The table below gathers 12 crystals of two elements and gives their Poisson's ratio, elastic constant C12, longitudinal speed of sound and shear modulus, all calculated with PET-OMat-S+D3(BJ) in UPET 0.3.1.

<table>
<tr><th>crystal</th><th>structure</th><th>Poisson's ratio</th><th>C12 (GPa)</th><th>longitudinal speed of sound (km/s)</th><th>shear modulus (GPa)</th></tr>
<tr><td>CdTe</td><td>wurtzite</td><td>0.36</td><td>35.1</td><td>3.149</td><td>12.22</td></tr>
<tr><td>InSb</td><td>zinc blende</td><td>0.36</td><td>34.5</td><td>3.147</td><td>12.31</td></tr>
<tr><td>CdSe</td><td>zinc blende</td><td>0.37</td><td>44.4</td><td>3.530</td><td>14.43</td></tr>
<tr><td>HgS</td><td>zinc blende</td><td>0.36</td><td>50.2</td><td>3.250</td><td>16.86</td></tr>
<tr><td>CdS</td><td>zinc blende</td><td>0.37</td><td>51.5</td><td>4.108</td><td>16.98</td></tr>
<tr><td>Ga2Te5</td><td>I4/m</td><td>0.18</td><td>5.9</td><td>2.882</td><td>19.69</td></tr>
<tr><td>ZnS</td><td>zinc blende</td><td>0.31</td><td>63.4</td><td>5.385</td><td>33.10</td></tr>
<tr><td>Mg3P2</td><td>P-3m1</td><td>0.29</td><td>54.8</td><td>6.864</td><td>33.47</td></tr>
<tr><td>Sc4C3</td><td>R-3m</td><td>0.36</td><td>112.5</td><td>7.283</td><td>38.87</td></tr>
<tr><td>AlN</td><td>zinc blende</td><td>0.24</td><td>149.1</td><td>10.619</td><td>126.85</td></tr>
<tr><td>BP</td><td>zinc blende</td><td>0.13</td><td>75.7</td><td>10.995</td><td>155.42</td></tr>
<tr><td>BP</td><td>R-3m</td><td>0.14</td><td>66.6</td><td>11.050</td><td>155.55</td></tr>
</table>

As a rule, crystals with a higher longitudinal speed of sound here also have a higher shear modulus, though the pattern is not without exceptions. CdSe and Ga2Te5 go against the tendency: CdSe has the higher longitudinal speed of sound of the two (3.530 km/s against 2.882 km/s), while its shear modulus is lower (14.43 GPa against 19.69 GPa).

Among the 3 entries that contain phosphorus, the mean shear modulus is 114.81 GPa, while for the others it is 32.37 GPa. CdTe has the lowest shear modulus in the table (12.22 GPa), and BP (R-3m) the highest (155.55 GPa). Replacing a single element with the next one down its group of the periodic table lowers the shear modulus at every step: ZnS 33.10 GPa, CdS 16.98 GPa, HgS 16.86 GPa.